Here we report calculated maximum gap near the Fermi level, change in volume per atom and distance to the site's neighbours for 16 point defects in crystals that contain barium. All values come from PBEsol calculations run in GPAW.

| crystal | crystal structure | defect | max. gap near the Fermi level (eV) | change in volume (%) | mean distance to neighbours (Å) |
|---|---|---|---|---|---|
| Ba2PbO4 | I4/mmm | 25% Cl | 0.50 | 28.611 | 2.59 |
| BaS | I4/mmm | 25% Sb, +1% biaxial strain in the (001) plane | 0.66 | 3.851 | 3.30 |
| BaSrTi2O6 | Amm2 | 16.7% F | 2.10 | 1.867 | 2.13 |
| BaTe2 | I4/mcm | 12.5% Cs | 0.26 | 1.760 | 3.70 |
| BaCu2S2 | I4/mmm | Rb-doped, cell of 25 atoms | 0.71 | 0.545 | 3.27 |
| BaAg2S2 | C2/m | 8.33% As, −3% biaxial strain in the (10-10) plane | 0.60 | 0.502 | 2.58 |
| Ba2TeS | R-3m | 14.3% As, −0.75% biaxial strain in the (0001) plane | 1.03 | 0.487 | 3.29 |
| BaCa2S3 | P-3m1 | Br-doped, cell of 24 atoms | 1.91 | 0.480 | 3.01 |
| Ba3CdF8 | Pm | La-doped, cell of 24 atoms | 4.07 | -0.089 | 2.51 |
| BaI2 | P-62m | Se-doped, cell of 27 atoms | 1.96 | -1.000 | 3.23 |
| Ba3Sc2S6 | I4/mmm | La-doped, cell of 33 atoms | 1.05 | -1.538 | 3.39 |
| BaF2 | fluorite | Pb-doped, cell of 24 atoms | 5.76 | -1.694 | 2.59 |
| BaIF | P4/nmm | 25% S | 3.25 | -2.011 | 3.87 |
| BaCl2 | fluorite | Ca-doped, cell of 24 atoms | 4.99 | -2.981 | 2.97 |
| BaSr3F8 | C2/m | 16.7% Sc | 6.46 | -3.576 | 2.34 |
| Ba2PCl | R-3m | 25% O | 0.96 | -3.688 | 3.17 |

At the top end of the maximum gap near the Fermi level values sits BaSr3F8 with 16.7% Sc with 6.46 eV. At the bottom end is BaTe2 with 12.5% Cs with 0.26 eV. As a rule, though not a strict one, the maximum gap near the Fermi level decreases as the change in volume per atom increases. The trend does not hold for La-doped Ba3CdF8 and Ba2PCl with 25% O. Although the change in volume per atom of La-doped Ba3CdF8 is larger (-0.089 % versus -3.688 %), its maximum gap near the Fermi level (4.07 eV) is larger than that of Ba2PCl with 25% O (0.96 eV). Another case runs against the tendency as well. Although the change in volume per atom of BaSrTi2O6 with 16.7% F (1.867 %) is larger than that of Ba2TeS with 14.3% As (0.487 %), the maximum gap near the Fermi level of BaSrTi2O6 with 16.7% F is larger than that of Ba2TeS with 14.3% As, with 2.10 eV against 1.03 eV. Of the crystals listed, 4 contain fluorine. Their maximum gap near the Fermi level averages 4.88 eV, against 1.39 eV for the remaining ones.